**Niobium-doped crystals that contain nitrogen and their change in volume per atom, substitution energy and density of states near the Fermi level**

The following table gives change in volume per atom, substitution energy and density of states near the Fermi level for 17 niobium-doped crystals that contain nitrogen. Each value is a calculated one. The method is PBEsol, and the program is the unnamed code.

| crystal | crystal structure | defect | change in volume (%) | substitution energy (eV) | DOS within 0.4 eV of the Fermi level (states/eV per atom) |
|---|---|---|---|---|---|
| ZrVN2 | P-3m1 | Nb-doped, −4.5% biaxial strain in the (0001) plane, cell of 36 atoms | -0.25 | -0.031 | 0.52 |
| MoN | Amm2 | Nb-doped, −3% biaxial strain in the (10-10) plane, cell of 32 atoms | 0.30 | -1.555 | 0.50 |
| ZrHfN | Pmn2_1 | Nb-doped, cell of 24 atoms | -1.18 | 0.527 | 0.45 |
| VWN2 | Pmm2 | Nb-doped, cell of 32 atoms | 1.59 | 0.367 | 0.44 |
| Ti2AlN | P6_3/mmc | Nb-doped, cell of 32 atoms | 0.52 | 0.815 | 0.43 |
| ZrHf3Mo2N6 | R3 | Nb-doped, cell of 48 atoms | -0.59 | 0.357 | 0.39 |
| ZrHfTi2N4 | Pmmm | Nb-doped, cell of 32 atoms | -0.84 | 1.181 | 0.39 |
| ZrHf2Ti2N5 | C2/m | Nb-doped, cell of 30 atoms | 0.63 | 1.230 | 0.37 |
| HfTi3CN3 | R3m | Nb-doped, +4.5% biaxial strain in the (0001) plane, cell of 32 atoms | 0.35 | 1.151 | 0.37 |
| ZrHf3Ti2N6 | C2/m | Nb-doped, cell of 24 atoms | 0.82 | 1.226 | 0.35 |
| Ti3CN2 | Immm | Nb-doped, cell of 30 atoms | 0.97 | 1.152 | 0.35 |
| HfTi2CN2 | Imm2 | Nb-doped, cell of 30 atoms | 0.76 | 1.065 | 0.34 |
| TiTaCN | R3m | Nb-doped, cell of 28 atoms | 0.01 | 0.037 | 0.32 |
| TaMoN | P4/nmm | Nb-doped, cell of 24 atoms | 0.04 | -0.063 | 0.29 |
| Zr5C3N2 | R-3m | Nb-doped, cell of 30 atoms | -0.92 | 1.103 | 0.26 |
| YZrN2 | R-3m | Nb-doped, cell of 28 atoms | -0.97 | 1.544 | 0.24 |
| TaN | WC type | Nb-doped, −2.4% biaxial strain in the (0001) plane, cell of 36 atoms | -0.02 | 0.000 | 0.05 |

We find no clear link between the density of states near the Fermi level and the change in volume per atom here. A mean change in volume per atom of -0.41 % holds for the 8 crystals that contain zirconium. The other crystals have a mean change in volume per atom of 0.50 %. Of all crystals here, Nb-doped VWN2 has the largest change in volume per atom, with 1.59 %. At the other end is Nb-doped ZrHfN, with -1.18 %.

All defects are neutral, and their energies refer to exchange of atoms with the pure elements.